# A table of Fermi velocity and density of states near the Fermi level for crystals that contain tantalum

Here we look at 9 crystals that contain tantalum. Their Fermi velocity and density of states near the Fermi level, as listed below, are results of calculations with PBE, performed in FLEUR. Before these calculations were made, the structures were relaxed with PBEsol. Only the mean atomic mass is not a calculated quantity here, as it follows from the formula.

```
crystal,structure,mean Fermi velocity (×10⁵ m/s),mean atomic mass (u),DOS within 0.2 eV of the Fermi level (states/eV per atom)
TaAlC2,P4/mmm,5.0,57.99,0.22
TiTaC2,P4/mmm,6.9,63.21,0.29
ZrTaC2,P4/mmm,7.5,74.05,0.28
TaMoC2,R-3m,5.9,75.23,0.44
TaAlCoCu,P4mm,3.6,82.60,0.61
HfTaC2,P4/mmm,8.0,95.87,0.27
TaNbGe2,Pmm2,6.3,104.78,0.38
TaAg3,Cu3Au type,2.2,126.14,1.78
TiTaW2,P4mm,4.4,149.12,1.13
```

When we compare Fermi velocity and density of states near the Fermi level, we find that they tend to move in opposite directions: a higher Fermi velocity mostly goes with a lower density of states near the Fermi level. The tendency does not hold for every pair. Compare TiTaC2 and TaAlC2: TiTaC2 has the higher Fermi velocity (6.9 ×10⁵ m/s against 5.0 ×10⁵ m/s), while its density of states near the Fermi level is higher (0.29 states/eV per atom against 0.22 states/eV per atom). The series TiTaC2 6.9 ×10⁵ m/s, ZrTaC2 7.5 ×10⁵ m/s, HfTaC2 8.0 ×10⁵ m/s is instructive. Only one element changes, moving down a group of the periodic table, and the Fermi velocity rises at every step.